### Computed band gaps of crystals of two elements

The data cover 9 crystals of two elements. Their band gaps were computed in the unnamed code at the r2SCAN+rVV10 level. No calculation was needed for the mean atomic mass. The formula determines it.

| crystal | structure | mean atomic mass (u) | band gap (eV) |
|---|---|---|---|
| NaF | rock salt | 21.0 | 7.29 |
| KI | rock salt | 83.0 | 4.58 |
| Sb2O3 | Fd-3m | 58.3 | 3.40 |
| Li2O | Pn-3m | 10.0 | 3.26 |
| SiS2 | Ibam | 30.7 | 3.09 |
| PbTe | zinc blende | 167.4 | 0.71 |
| SnO | P4/nmm | 67.4 | 0.02 |
| ZrB2 | AlB2 type | 37.6 | 0.00 |
| Ti3Al | P-6m2 | 42.6 | 0.00 |

The mean atomic mass and the band gap show no clear relation in this table.